### Sheets that contain tin: band gap and mean nearest-neighbour distance

The table holds the band gap and mean nearest-neighbour distance of 14 sheets that contain tin. All values are my own calculations with PBE, run in VASP 6.6.1.

| crystal | band gap (eV) | mean nearest-neighbour distance (Å) |
|---|---|---|
| TiSnSeS3 | 0.000 | 2.488 |
| SrSn3Pb2O6 | 1.780 | 2.295 |
| CdSnTeSe | 0.739 | 2.724 |
| TiSn2Se2S4 | 0.265 | 2.535 |
| ZnSnPCl | 0.486 | 2.595 |
| TaSnS4 | 0.000 | 2.499 |
| SnPbAs2 | 0.598 | 2.691 |
| HfSnTe2S2 | 0.000 | 2.677 |
| GeSn3Se4 | 1.010 | 2.764 |
| HfSnSe3S | 0.000 | 2.653 |
| HfSnTe2Se2 | 0.000 | 2.769 |
| TaVSn4Se10S2 | 0.000 | 2.552 |
| ZrHfSn2Se8 | 0.000 | 2.706 |
| GeSn3Te4 | 0.331 | 2.967 |

- Of all entries, GeSn3Te4 comes out with the largest mean nearest-neighbour distance (2.967 Å), while SrSn3Pb2O6 has the smallest (2.295 Å).
- The mean nearest-neighbour distance and the band gap appear unrelated here.
- CdSnTeSe and ZrHfSn2Se8 are almost equal in mean nearest-neighbour distance, at 2.724 Å and 2.706 Å. Their band gaps, 0.739 eV and 0.000 eV, are not.